Table of net spin moment per atom and volume per atom for crystals of space group P2/m

Listed are 19 crystals of space group P2/m with their net spin moment per atom and volume per atom, as calculated by PBE+U in VASP.

```
crystal      net moment per atom (μB)  volume per atom (Å³)
Mn4PdO5                          0.00                 12.80
Gd4In5Co2                        2.52                 24.41
Mn4PtO5                          0.01                 13.32
Fe4PtO5                          0.40                 12.84
GdNiGe3                          0.00                 18.55
Sr2Fe3O5                         0.00                 14.46
Na4Cr3CoO8                       0.19                 10.45
GdNiSi2Ge                        0.00                 17.25
Fe3Pb2O5                         0.00                 14.99
Gd5In2Bi6                        2.25                 30.76
Sr4CaMn5O15                      0.15                 11.53
EuGa2P2                          1.40                 22.48
Gd2CoNi2Si6                      0.00                 16.20
CoPtIr2O6                        0.00                 11.51
Na4Mn7CoO16                      0.93                 11.61
Cr3NiAg4O8                       0.62                 11.72
GdPdSi3                          0.00                 18.27
Ba4CrPb3O12                      0.10                 15.41
CrFe5O8                          0.71                 11.12
```

A clear connection between the net spin moment per atom and the volume per atom is not apparent in these data. A mean volume per atom of 12.65 Å³ is obtained for the 12 crystals that contain oxygen, compared with 21.13 Å³ for the rest. The largest volume per atom in the table is found for Gd5In2Bi6 (30.76 Å³), the smallest for Na4Cr3CoO8 (10.45 Å³).